Data set on films with (110) faces that contain nickel, with work function, surface energy and mean nearest-neighbour distance

The table lists work function, surface energy and mean nearest-neighbour distance for 13 films with (110) faces that contain nickel, all calculated with PBE in Quantum ESPRESSO.

```
crystal        crystal structure    film  work function (eV)  surface energy (J/m²)  mean nearest-neighbour distance (Å)
AlNi(110)              CsCl type  16.4 Å                 4.8                   1.59                                 2.48
BeFeNi2(110)              P4/mmm   7.2 Å                 4.8                   2.41                                 2.29
NiMoSi(110)         half-Heusler   4.0 Å                 4.6                   1.71                                 2.35
Fe2CoNi(110)              P4/mmm   8.2 Å                 4.7                   1.91                                 2.41
TiAlNiRu(110)               P4mm   8.7 Å                 4.5                   1.85                                 2.52
Mn2NiAg(110)              P4/mmm   8.1 Å                 4.3                   1.30                                 2.55
NiCu3(110)                  Pmmm   6.2 Å                 4.9                   1.47                                 2.50
MnGaNiAg(110)               P4mm   4.0 Å                 4.3                   1.14                                 2.53
NiCuAgSn(110)              F-43m   6.6 Å                 4.6                   0.89                                 2.65
CoNiPt2(110)                Pmmm   6.5 Å                 5.2                   1.72                                 2.60
ZnNi(110)                 P4/mmm   7.7 Å                 4.5                   1.62                                 2.49
VNiSi(110)          half-Heusler   3.9 Å                 4.4                   1.96                                 2.27
Fe3Ni2(110)               I4/mmm   5.3 Å                 4.5                   2.38                                 2.47
```

The data gave no sign of a clear link between work function and surface energy. Averaged over the 3 crystals that contain silver, the work function was 4.4 eV. For the rest it was 4.7 eV.